With PBE+U in VASP 6.6.1, the maximum atomic spin moment and band gap on the k-point mesh were calculated for 17 crystals of space group R-3 that contain oxygen. The table collects the results. Gaps under 0.1 eV are given as zero. Whether every crystal listed here can actually be made is not something these calculations show, and some are known only on paper.

```
crystal      max. spin moment of an atom (μB)  gap on the k-point mesh (eV)
CrPtB2O6                                 3.05                           0.0
NaTi6Cr2O13                              2.89                           0.0
BaMn4Ni3O12                              3.91                           0.0
MgMn8O13                                 4.17                           0.0
Ca6Co3RhO12                              3.04                           0.3
Cr6ReO12                                 3.03                           0.4
BaMn2Bi2O8                               3.03                           0.9
Fe3TeO6                                  3.75                           1.2
Cr6MoO12                                 2.98                           1.4
Cs2MnI6O18                               3.16                           1.7
NiHgC2O6                                 1.81                           1.8
CaMnB2O6                                 3.18                           1.8
MnCdC2O6                                 4.65                           2.9
MnTl2C2O6                                4.65                           3.0
CoGeB2O6                                 2.76                           3.3
Na2NiC2O6                                1.81                           3.9
MgMnC2O6                                 4.66                           4.1
```

Averaged over the 5 crystals that contain carbon, the band gap on the k-point mesh is 3.1 eV, against 0.9 eV for the rest. Knowing the maximum atomic spin moment of a crystal here says little about its band gap on the k-point mesh.